**Outward shift of the neighbours and density of states near the Fermi level for a set of silver vacancies**

VASP 6.6.1 calculations with r2SCAN gave the outward shift of the neighbours and density of states near the Fermi level of the 15 silver vacancies in the table.

```
crystal    crystal structure                                                defect  mean outward shift of neighbours (Å)  DOS within 0.4 eV of the Fermi level (states/eV per atom)
Ag5Pb2O6               P-31m            Ag vacancy (3-fold site), cell of 25 atoms                                  0.08                                                       0.07
Al2AgPd              Heusler                          Ag vacancy, cell of 31 atoms                                 -0.14                                                       0.20
Ag                      R-3m            Ag vacancy (site 1 of 2), cell of 26 atoms                                 -0.03                                                       0.25
NaAg2            cubic Laves                          Ag vacancy, cell of 23 atoms                                 -0.01                                                       0.27
InAg3                  P-3m1          Ag vacancy (next to 12 Ag), cell of 35 atoms                                 -0.03                                                       0.28
CdAg               CsCl type                          Ag vacancy, cell of 31 atoms                                 -0.11                                                       0.28
Cu3Ag             Cu3Au type                          Ag vacancy, cell of 31 atoms                                 -0.08                                                       0.29
InAg9AuSn               P4mm  Ag vacancy (next to 8 Ag and 4 Au), cell of 23 atoms                                 -0.05                                                       0.30
Li2AgSn              Heusler                          Ag vacancy, cell of 31 atoms                                 -0.04                                                       0.31
Li3Ag                  Fm-3m                          Ag vacancy, cell of 31 atoms                                 -0.04                                                       0.34
SrAg2Ge2              I4/mmm                          Ag vacancy, cell of 24 atoms                                 -0.03                                                       0.35
SrAg2                   Imma                          Ag vacancy, cell of 23 atoms                                  0.00                                                       0.39
Ta2Al5Ag              P4/mmm                          Ag vacancy, cell of 31 atoms                                 -0.05                                                       0.53
CaAg                    Cmcm                          Ag vacancy, cell of 23 atoms                                  0.00                                                       0.55
ScAg               CsCl type                          Ag vacancy, cell of 31 atoms                                 -0.06                                                       0.86
```

No consistent trend links density of states near the Fermi level and outward shift of the neighbours in these data. The largest outward shift of the neighbours belongs to the Ag vacancy in Ag5Pb2O6, at 0.08 Å, and the smallest outward shift of the neighbours to the Ag vacancy in Al2AgPd, at -0.14 Å.